## Data on Debye temperature, formation energy and elastic constant C12 for crystals that contain phosphorus

Calculations with PET-OMat-S in UPET give the Debye temperature, formation energy and elastic constant C12 of 10 crystals that contain phosphorus, collected in the table. The mean atomic mass is not a calculated result but follows from the chemical formula.

| crystal | structure | elastic Debye temperature (K) | mean atomic mass (u) | formation energy (eV/atom) | C12 (GPa) |
|---|---|---|---|---|---|
| FeCoP | P-62m | 561.6 | 48.58 | −0.53 | 169.4 |
| Al2In5Sb2P5 | R3m | 275.4 | 73.32 | −0.22 | 34.9 |
| Al3Ga2As4P | R3m | 372.1 | 55.11 | −0.44 | 40.1 |
| Sr2PCl | R-3m | 244.6 | 60.42 | −1.75 | 18.2 |
| Al2TlP3 | I-4m2 | 346.2 | 58.54 | −0.33 | 29.8 |
| Al6Sb3As2P | P3m1 | 327.6 | 59.00 | −0.28 | 34.6 |
| Ga2AsP | P3m1 | 355.1 | 61.34 | −0.37 | 43.9 |
| CoW4P | P4/mcc | 342.5 | 137.54 | −0.04 | 246.6 |
| Ti2PN | R-3m | 670.9 | 35.18 | −1.34 | 110.5 |
| NaBiPI | R3m | 182.8 | 97.46 | −0.52 | 19.1 |

In most cases, the elastic constant C12 is higher where the Debye temperature is higher. Al3Ga2As4P departs from this trend: its Debye temperature of 372.1 K exceeds the 342.5 K of CoW4P, yet its elastic constant C12 of 40.1 GPa is lower than the 246.6 GPa of CoW4P.

The comparison of Al2TlP3 with Al2In5Sb2P5 shows the same kind of deviation, as Al2TlP3 has a higher Debye temperature, 346.2 K compared with 275.4 K, and nevertheless a lower elastic constant C12, 29.8 GPa compared with 34.9 GPa. The elastic constant C12 spans from 18.2 GPa for Sr2PCl to 246.6 GPa for CoW4P. The mean elastic constant C12 is 34.9 GPa among the 4 crystals that contain aluminium and 101.3 GPa among the others. The Debye temperature of Al2TlP3, 346.2 K, is close to that of CoW4P, 342.5 K. Their elastic constants C12, 29.8 GPa and 246.6 GPa, are not.